## Computed bulk modulus, maximum zone-centre phonon frequency without LO shift and band gap for a set of crystals of three elements

This table lists 9 crystals of three elements together with their bulk modulus, maximum zone-centre phonon frequency without LO shift and band gap, each computed with PBE as implemented in Quantum ESPRESSO.

| crystal | structure | bulk modulus (GPa) | max. phonon at Γ, no LO shift (cm⁻¹) | band gap (eV) |
|---|---|---|---|---|
| Al2RhIr | P4/mmm | 212.77 | 409 | 0.0 |
| Ti2N2O | Cc | 210.55 | 805 | 1.5 |
| Si4GeC5 | I-4m2 | 204.82 | 899 | 1.4 |
| Si5PbC6 | P31m | 188.05 | 866 | 2.0 |
| ZrNiGe | half-Heusler | 138.00 | 243 | 0.7 |
| TaNbSb2 | Imm2 | 131.31 | 228 | 0.0 |
| TaNbBi2 | Imm2 | 107.83 | 200 | 0.0 |
| GaInAs2 | P3m1 | 50.45 | 233 | 0.0 |
| CsPbI3 | cubic perovskite | 14.87 | 62 | 1.5 |

On the whole, the data show a positive tendency, with a higher bulk modulus mostly found alongside a higher maximum zone-centre phonon frequency without LO shift. Si4GeC5 and Al2RhIr run counter to this tendency. The maximum zone-centre phonon frequency without LO shift of Si4GeC5 (899 cm⁻¹) exceeds that of Al2RhIr (409 cm⁻¹), whereas the bulk modulus of Si4GeC5 (204.82 GPa) is lower than that of Al2RhIr (212.77 GPa). Values of the bulk modulus range from 14.87 GPa for CsPbI3 to 212.77 GPa for Al2RhIr.